# A table of volume per atom and density of states near the Fermi level for crystals of space group P4/nmm

Here we look at 12 crystals of space group P4/nmm. For each one, the table gives the volume per atom and density of states near the Fermi level, calculated with PBEsol using Quantum ESPRESSO 7.5.

```
crystal  volume per atom (Å³)  DOS within 0.2 eV of the Fermi level (states/eV per atom)
TiAlN2                    8.8                                                        0.2
ZrTaC2                   11.8                                                        0.2
ZrVN                     12.5                                                        0.4
TaNbN                    12.8                                                        0.5
TiNi                     13.1                                                        1.2
HfRhSiP                  15.2                                                        0.4
TiPd                     15.3                                                        1.0
TiPt                     15.7                                                        1.1
ZrCu                     16.8                                                        0.6
CaSnBN                   17.2                                                        0.2
CaMnSi                   19.1                                                        0.7
LaAgSb2                  25.5                                                        0.3
```

It is natural to ask whether the volume per atom and the density of states near the Fermi level are linked. For the crystals in this table, there is no clear sign that they are. We can split the table into two groups. The 4 crystals that contain titanium have an average density of states near the Fermi level of 0.9 states/eV per atom, and the other crystals average 0.4 states/eV per atom.